# Densities of states near the Fermi level for a set of crystals of space group R3m

The table below gives the densities of states near the Fermi level of 12 crystals of space group R3m, calculated with HSE06 in VASP. The crystal structures had been relaxed beforehand with r2SCAN. The mean atomic mass in the table is not a result of the calculations. It follows directly from the formula.

\begin{tabular}{lrr}
\hline
crystal & DOS within 0.2 eV of the Fermi level (states/eV per atom) & mean atomic mass (u) \\
\hline
AlInBi2 & 0.020 & 139.9 \\
AlAuSe2 & 0.115 & 95.5 \\
ZrHf2N2 & 0.216 & 95.2 \\
Ti2CoRuSb2 & 0.536 & 83.2 \\
ZrWSiC & 0.148 & 78.8 \\
AlAgSe2 & 0.042 & 73.2 \\
CuGeAsSe & 0.031 & 72.5 \\
Mg2AuN & 0.111 & 64.9 \\
AlBSbAs & 0.076 & 58.6 \\
CuS & 0.586 & 47.8 \\
Zr2Ti2CN3 & 0.277 & 41.5 \\
Al3B2As2N3 & 0.102 & 29.4 \\
\hline
\end{tabular}

The density of states near the Fermi level is highest for CuS and lowest for AlInBi2, at 0.586 states/eV per atom and 0.020 states/eV per atom. In this table, the mean atomic mass and the density of states near the Fermi level do not appear to be related in any clear way.